The Fermi velocity and density of states near the Fermi level in this table belong to 13 crystals of space group R-3m that contain antimony and result from calculations with PBE in Quantum ESPRESSO 7.5.

```
crystal	mean Fermi velocity (×10⁵ m/s)	DOS within 0.2 eV of the Fermi level (states/eV per atom)
GaInSb2	8.64	0.613
Al2SbP	8.58	0.384
HgSbO2	2.50	0.555
HgSbSe2	6.68	0.512
HgSbS2	6.11	0.510
In2SbAs	7.85	0.545
CaZrSb2	5.83	0.248
MgSiSb2	6.98	0.550
Ga2SbP	9.10	0.444
In2SbN	6.89	0.431
InAlSb2	7.56	0.608
Cd2SbI	6.92	0.303
In2SbP	7.87	0.487
```

The Fermi velocity and the density of states near the Fermi level show no clear relation in this table. GaInSb2 (8.64 ×10⁵ m/s) and Al2SbP (8.58 ×10⁵ m/s) hardly differ in Fermi velocity. Their density of states near the Fermi level values, 0.613 states/eV per atom and 0.384 states/eV per atom, differ clearly.